Worked example: elastic constant C13, maximum zone-centre phonon frequency without LO shift and Poisson's ratio of crystals of three elements

Using UPET 0.3.1 at the PET-MAD-S 1.6 level, we computed the elastic constant C13, maximum zone-centre phonon frequency without LO shift and Poisson's ratio of 7 crystals of three elements. The table collects these results.

| crystal | structure | C13 (GPa) | max. phonon at Γ, no LO shift (cm⁻¹) | Poisson's ratio |
|---|---|---|---|---|
| Cd3Br4F2 | I4/mmm | 12 | 509.08 | 0.37 |
| NaAgAs | P6_3/mmc | 48 | 233.85 | 0.32 |
| ZnSnSb2 | I-42d | 34 | 203.77 | 0.27 |
| Ta6NbC7 | R-3m | 191 | 618.07 | 0.27 |
| YIn4N5 | R-3m | 93 | 581.17 | 0.27 |
| CaAlAs | P3m1 | 33 | 303.24 | 0.25 |
| Ge2TeSe | P4/mmm | 9 | 93.74 | 0.23 |

The maximum zone-centre phonon frequency without LO shift is highest for Ta6NbC7, at 618.07 cm⁻¹, and lowest for Ge2TeSe, at 93.74 cm⁻¹. Crystals with a higher elastic constant C13 mostly have a higher maximum zone-centre phonon frequency without LO shift as well, although this is a tendency rather than a strict rule. The tendency does not hold for NaAgAs and Cd3Br4F2. The elastic constant C13 of NaAgAs is higher, 48 GPa against 12 GPa, but its maximum zone-centre phonon frequency without LO shift, 233.85 cm⁻¹, is lower than that of Cd3Br4F2, 509.08 cm⁻¹.